**Distance to the site's neighbours, change in volume per atom and maximum gap near the Fermi level across chlorine-doped crystals**

This table gives calculated distance to the site's neighbours, change in volume per atom and maximum gap near the Fermi level for 8 chlorine-doped crystals. The calculations used r2SCAN and were run in the unnamed plane-wave code.

| crystal | crystal structure | defect | mean distance to neighbours (Å) | change in volume (%) | max. gap near the Fermi level (eV) |
|---|---|---|---|---|---|
| Ge4Te3S | Cm | Cl-doped, cell of 32 atoms | 2.85 | 0.4 | 0.349 |
| BeTe | zinc blende | Cl-doped, cell of 54 atoms | 2.55 | -0.6 | 2.185 |
| TiO2 | Pbcn | Cl-doped, cell of 24 atoms | 2.36 | 6.2 | 2.629 |
| Li2GeO3 | Cmc2_1 | Cl-doped, cell of 36 atoms | 2.31 | 5.5 | 2.627 |
| PbSbS2Br | C2/m | Cl-doped, cell of 30 atoms | 3.01 | 3.3 | 1.278 |
| MgHgTe2 | I-42d | Cl-doped, cell of 40 atoms | 3.09 | 0.9 | 1.249 |
| LaGaS2O | Pbcm | Cl-doped, cell of 40 atoms | 2.57 | 2.3 | 2.230 |
| MgSe | rock salt | Cl-doped, cell of 54 atoms | 2.86 | 0.6 | 2.516 |

By distance to the site's neighbours, Cl-doped MgHgTe2 comes out on top with 3.09 Å and Cl-doped Li2GeO3 at the bottom with 2.31 Å. Crystals with a larger distance to the site's neighbours tend to have a smaller maximum gap near the Fermi level. Cl-doped PbSbS2Br and Cl-doped Ge4Te3S go against this. Cl-doped PbSbS2Br has the larger distance to the site's neighbours (3.01 Å against 2.85 Å), yet its maximum gap near the Fermi level is larger (1.278 eV against 0.349 eV). Likewise, Cl-doped MgSe has a larger distance to the site's neighbours than Cl-doped BeTe, at 2.86 Å against 2.55 Å, and still a larger maximum gap near the Fermi level, at 2.516 eV against 2.185 eV. Compare Cl-doped Ge4Te3S and Cl-doped MgSe. Their distance to the site's neighbours is nearly equal, 2.85 Å and 2.86 Å, while their maximum gap near the Fermi level clearly differs, 0.349 eV and 2.516 eV. Crystals that contain oxygen (3 of them) average 2.41 Å in distance to the site's neighbours, against 2.87 Å for the remainder.